# Computed minimum direct gap, density and effective hole mass of crystals of four elements

All values in this table were calculated with PBE, using VASP 6.6.1. It covers the minimum direct gap, density and effective hole mass of 11 crystals of four elements.

| crystal | minimum direct gap (eV) | density (g/cm³) | hole mass (mₑ) |
|---|---|---|---|
| LiSiBO4 (I-4) | 6.899 | 2.68 | 2.3 |
| Mg2Zn2SeS3 (Amm2) | 2.097 | 3.28 | 0.5 |
| Al5In2As5P2 (R3m) | 0.762 | 3.91 | 0.2 |
| Al5InSb5As (Cm) | 0.504 | 4.31 | 0.1 |
| Y2Sc3GaN6 (R3) | 2.020 | 4.43 | 0.5 |
| Sc6AlGaN8 (Pmm2) | 0.455 | 4.52 | 0.4 |
| MgZn2GeO4 (P3m1) | 1.357 | 4.54 | 2.7 |
| Mg6ZnCdO8 (C2/m) | 2.608 | 4.60 | 1.1 |
| Mg2Zn5Te6S (R3m) | 0.693 | 4.72 | 0.3 |
| Y2TaNbO8 (C2) | 3.978 | 6.39 | 1.8 |
| TaAlSn2O6 (P4/mmm) | 1.227 | 7.28 | 0.4 |

No clear relation between the minimum direct gap and the density was found in this table. The density ranged from 2.68 g/cm³ for LiSiBO4 to 7.28 g/cm³ for TaAlSn2O6.